### Volume per atom, formation energy and density of crystals that contain lanthanum

Recorded below are the volume per atom, formation energy and density of 9 crystals that contain lanthanum. Every value was calculated with r2SCAN using the unnamed code.

| crystal | volume per atom (Å³) | formation energy (eV/atom) | density (g/cm³) |
|---|---|---|---|
| Ca3LaSn2 (P-3m1) | 30.920 | −0.7100 | 4.4 |
| LaSc2BiO6 (P-3m1) | 14.848 | −3.0847 | 6.0 |
| La2MgInAg4 (P4/mmm) | 23.524 | −0.3218 | 7.5 |
| LaNbO4 (C2/m) | 16.784 | −3.2747 | 4.9 |
| Th3LaZn2 (Fmm2) | 27.219 | −0.1501 | 9.8 |
| LaTiO3 (I4/mcm) | 12.189 | −3.5043 | 6.4 |
| La2PO2 (I4/mmm) | 20.883 | −2.8237 | 5.4 |
| LaAlO3 (P3m1) | 13.539 | −2.9696 | 5.2 |
| LaSc7 (P-6m2) | 26.276 | 0.0422 | 3.6 |

On the whole, the formation energy is higher where the volume per atom is larger. The tendency fails for Ca3LaSn2 relative to LaSc7: the volume per atom is larger for Ca3LaSn2 (30.920 Å³, as against 26.276 Å³), whereas the formation energy is lower (−0.7100 eV/atom, as against 0.0422 eV/atom). No crystal in the table exceeds Ca3LaSn2 in volume per atom (30.920 Å³), and none falls below LaTiO3 (12.189 Å³).